Results for crystals of space group I4mm: shear modulus and volume per atom

This memo reports the shear modulus and volume per atom of 12 crystals of space group I4mm. All values were calculated with PBEsol using the unnamed plane-wave code.

| crystal | shear modulus (GPa) | volume per atom (Å³) |
|---|---|---|
| BaSr3Sb2O | 26 | 30.9 |
| BaSr2CaSb2O | 24 | 30.2 |
| SrMg2InSn | 28 | 27.3 |
| Cs2PtClF5 | 7 | 21.9 |
| LaGa3Pt | 38 | 19.6 |
| LaGa3Rh | 31 | 19.3 |
| CaZn3Ga | 27 | 18.3 |
| ZrTaCu | 34 | 16.9 |
| ZrTi3Ge2 | 62 | 16.7 |
| Ta2V2Si4As3P | 110 | 14.7 |
| TiTaNbC3 | 224 | 10.7 |
| Nb2VCN2 | 162 | 10.1 |

The largest volume per atom in the table belongs to BaSr3Sb2O (30.9 Å³). The smallest belongs to Nb2VCN2 (10.1 Å³). A tendency is apparent: where the shear modulus is higher, the volume per atom is usually smaller. The tendency is not followed by BaSr3Sb2O and Cs2PtClF5. Here BaSr3Sb2O has the higher shear modulus, 26 GPa compared with 7 GPa, while its volume per atom of 30.9 Å³ is larger than the value of 21.9 Å³ for Cs2PtClF5. The results for LaGa3Pt and CaZn3Ga do not follow the tendency either. LaGa3Pt shows the higher shear modulus of the two (38 GPa compared with 27 GPa), whereas its volume per atom, at 19.6 Å³, is larger than the value of 18.3 Å³ obtained for CaZn3Ga. Separating the 3 crystals that contain strontium from the rest gives mean volumes per atom of 29.5 Å³ and 16.5 Å³, respectively. It should be kept in mind that these calculations do not show whether every crystal listed can be made. Some are known only on paper.